**Table of formation energy and lattice parameter a for crystals of space group I-42m that contain lead**

For 12 crystals of space group I-42m that contain lead, formation energy and lattice parameter a were computed with MACE-MPA-0, using MACE 0.3.16, and are collected below. Mean atomic mass comes from the chemical formula, not from the calculations.

```
crystal    mean atomic mass (u)  formation energy (eV/atom)  a (Å)
In4Sn3Pb                  127.8                       0.055   8.44
NaLaPb2O6                  67.2                      -1.709   5.88
Ge7Pb                      89.5                       0.097   5.86
BaSn2PbO6                  67.8                      -1.936   5.84
SrHf2PbO6                  74.8                      -3.144   5.81
CaZr2PbO6                  52.6                      -2.961   5.79
SrSn2PbO6                  62.8                      -1.960   5.76
CaHf2PbO6                  70.0                      -3.119   5.73
CaTa2PbO6                  70.5                      -2.578   5.68
SrRu2PbO6                  59.3                      -1.493   5.61
TiAl2PbO6                  40.5                      -2.499   5.31
HfAl2PbO6                  53.6                      -2.712   5.28
```

Looking down the lattice parameter a column, the values run from 5.28 Å for HfAl2PbO6 to 8.44 Å for In4Sn3Pb. On the whole, mean atomic mass and lattice parameter a rise together. Where the mean atomic mass is higher, the lattice parameter a is mostly larger too.

An exception is SrHf2PbO6 against NaLaPb2O6. Its mean atomic mass is higher (74.8 u against 67.2 u), yet its lattice parameter a is smaller (5.81 Å against 5.88 Å). Averaged over the 3 crystals that contain tin, the lattice parameter a is 6.68 Å. The remaining crystals average 5.66 Å.